The outward shift of the neighbours and maximum gap near the Fermi level of 11 point defects in crystals that contain arsenic were computed with VASP 6.6.1, using r2SCAN, and are shown in the following table.

| crystal | crystal structure | defect | mean outward shift of neighbours (Å) | max. gap near the Fermi level (eV) |
|---|---|---|---|---|
| Mg6SbAs3 | Cm | Mg vacancy (site 6 of 6), cell of 29 atoms | 0.061 | 1.222 |
| Al2Ga4As3P3 | Pm | Ga-on-As antisite (site 2 of 3), cell of 24 atoms | 0.017 | 0.513 |
| Al4SbAs2P | Pmm2 | Sb vacancy, cell of 31 atoms | -0.245 | 0.401 |
| AlGa5As6 | P3m1 | Al-on-As antisite (site 2 of 6), cell of 36 atoms | 0.021 | 0.290 |
| MgSiAs2 | I-42d | Si-on-Mg antisite, cell of 32 atoms | -0.146 | 0.576 |
| PtSbAs | P2_13 | Pt-on-As antisite, cell of 48 atoms | 0.044 | 0.229 |
| BeSnAs2 | I-42d | As vacancy, cell of 31 atoms | 0.482 | 0.329 |
| Mg4AsBr3Cl2 | P-62m | Cl-on-Br antisite, cell of 30 atoms | -0.082 | 2.652 |
| Al2GaSb2As | Imm2 | Sb-on-As antisite, cell of 30 atoms | 0.146 | 0.916 |
| AlGa4AsP4 | Cm | As-on-P antisite (site 1 of 4), cell of 30 atoms | 0.062 | 1.792 |
| BaZnAsF | P4/nmm | F vacancy, cell of 31 atoms | 0.170 | 0.461 |

- The maximum gap near the Fermi level ranges from 0.229 eV for the Pt-on-As antisite in PtSbAs to 2.652 eV for the Cl-on-Br antisite in Mg4AsBr3Cl2.
- The outward shift of the neighbours does not follow the maximum gap near the Fermi level in any clear way here.
- The mean maximum gap near the Fermi level is 1.483 eV for the 3 crystals that contain magnesium and 0.616 eV for all others.